This table covers 12 films that contain lanthanum. It shows the surface energy, mean nearest-neighbour distance and work function of each. The values were computed with PBE, using GPAW.

| crystal | crystal structure | film | surface energy (J/m²) | mean nearest-neighbour distance (Å) | work function (eV) |
|---|---|---|---|---|---|
| LaC2(110) | I4/mmm | 11.2 Å | 0.55 | 1.745 | 2.388 |
| LaMgAlAu(110) | F-43m | 12.7 Å | 0.79 | 2.982 | 3.460 |
| KLaAl8(010) | C2/m | 6.6 Å | 0.82 | 2.814 | 3.710 |
| LaRhGe3(100) | I4mm | 4.5 Å | 0.96 | 2.634 | 4.199 |
| LaIr2As2(100) | P4/nmm | 6.5 Å | 1.01 | 2.600 | 3.870 |
| LaPd2Ge2(100) | I4/mmm | 4.4 Å | 1.07 | 2.583 | 3.995 |
| LaAu2Si2(100) | I4/mmm | 6.6 Å | 1.08 | 2.639 | 4.152 |
| LaPt2SiGe(100) | P4/nmm | 8.7 Å | 1.09 | 2.601 | 4.010 |
| LaCeAl2Si2(010) | Imm2 | 8.5 Å | 1.21 | 2.677 | 3.528 |
| LaRu2P2(100) | I4/mmm | 8.1 Å | 1.55 | 2.473 | 4.080 |
| LaRu2Si2(101) | I4/mmm | 3.9 Å | 1.87 | 2.474 | 4.536 |
| LaB12(001) | Fm-3m | 11.4 Å | 3.20 | 1.791 | 4.768 |

Of all crystals here, LaB12(001) has the highest surface energy. Its value is 3.20 J/m². The lowest surface energy is that of LaC2(110), at 0.55 J/m². Crystals with a larger work function mostly have a higher surface energy as well. This is a tendency, not a strict rule. LaRhGe3(100) and LaCeAl2Si2(010) go against this tendency. LaRhGe3(100) has the larger work function, 4.199 eV against 3.528 eV. Yet its surface energy is lower, 0.96 J/m² against 1.21 J/m².